The volume per atom and density of 6 crystals of space group I4/mmm are listed below. They were computed with the chgnet package, using CHGNet 0.3.0. The mean atomic mass in the table was not calculated. It is taken from the formula.

| crystal | volume per atom (Å³) | density (g/cm³) | mean atomic mass (u) |
|---|---|---|---|
| PrAg2Si2 | 19.676 | 7.0 | 83 |
| CrIn2F4 | 18.447 | 4.6 | 51 |
| Sr2RuS2O2 | 18.089 | 4.9 | 53 |
| Ti | 17.454 | 4.6 | 48 |
| VPt3 | 14.995 | 17.6 | 159 |
| VSi2 | 12.692 | 4.7 | 36 |

In most cases, a higher mean atomic mass goes with a higher density. Compare CrIn2F4 with VSi2. The mean atomic mass is higher for CrIn2F4 (51 u) than for VSi2 (36 u). Still, the density of CrIn2F4 is lower, at 4.6 g/cm³ against 4.7 g/cm³.